### A survey of antimony-doped crystals by calculated distance to the site's neighbours, change in volume per atom and gap between filled and empty levels

Listed below are 8 antimony-doped crystals, each with its distance to the site's neighbours, change in volume per atom and gap between filled and empty levels as calculated with HSE06 in the unnamed code.

```json
[
  {"crystal": "Sn3PbTe4", "crystal structure": "Cmmm", "defect": "Sb-doped, cell of 32 atoms", "mean distance to neighbours (Å)": 3.10, "change in volume (%)": -1.223, "gap between filled and empty levels (eV)": 0.0},
  {"crystal": "Mg3Pb4Se4S3", "crystal structure": "R3m", "defect": "Sb-doped, cell of 42 atoms", "mean distance to neighbours (Å)": 2.98, "change in volume (%)": 0.723, "gap between filled and empty levels (eV)": 0.0},
  {"crystal": "CdSe", "crystal structure": "zinc blende", "defect": "Sb-doped, cell of 32 atoms", "mean distance to neighbours (Å)": 2.80, "change in volume (%)": 2.308, "gap between filled and empty levels (eV)": 0.0},
  {"crystal": "MgCd2Hg2Te5", "crystal structure": "I-4m2", "defect": "Sb-doped, cell of 30 atoms", "mean distance to neighbours (Å)": 2.74, "change in volume (%)": -0.246, "gap between filled and empty levels (eV)": 0.0},
  {"crystal": "CuInS2", "crystal structure": "I-42d", "defect": "Sb-doped, cell of 32 atoms", "mean distance to neighbours (Å)": 2.64, "change in volume (%)": 1.322, "gap between filled and empty levels (eV)": 1.0},
  {"crystal": "Bi2S3O12", "crystal structure": "C2/c", "defect": "Sb-doped, cell of 34 atoms", "mean distance to neighbours (Å)": 2.60, "change in volume (%)": 0.678, "gap between filled and empty levels (eV)": 5.6},
  {"crystal": "ZnCu2GeSe4", "crystal structure": "I-42m", "defect": "Sb-doped, cell of 32 atoms", "mean distance to neighbours (Å)": 2.57, "change in volume (%)": 1.328, "gap between filled and empty levels (eV)": 0.0},
  {"crystal": "Ta2O5", "crystal structure": "C2/c", "defect": "Sb-doped, cell of 28 atoms", "mean distance to neighbours (Å)": 1.98, "change in volume (%)": -0.459, "gap between filled and empty levels (eV)": 4.6}
]
```

No clear connection between the gap between filled and empty levels and the change in volume per atom appears in these data. The change in volume per atom ranges from -1.223 % for Sb-doped Sn3PbTe4 to 2.308 % for Sb-doped CdSe. Averaged over the 3 crystals that contain selenium, the change in volume per atom comes to 1.453 %, while the others average 0.014 %.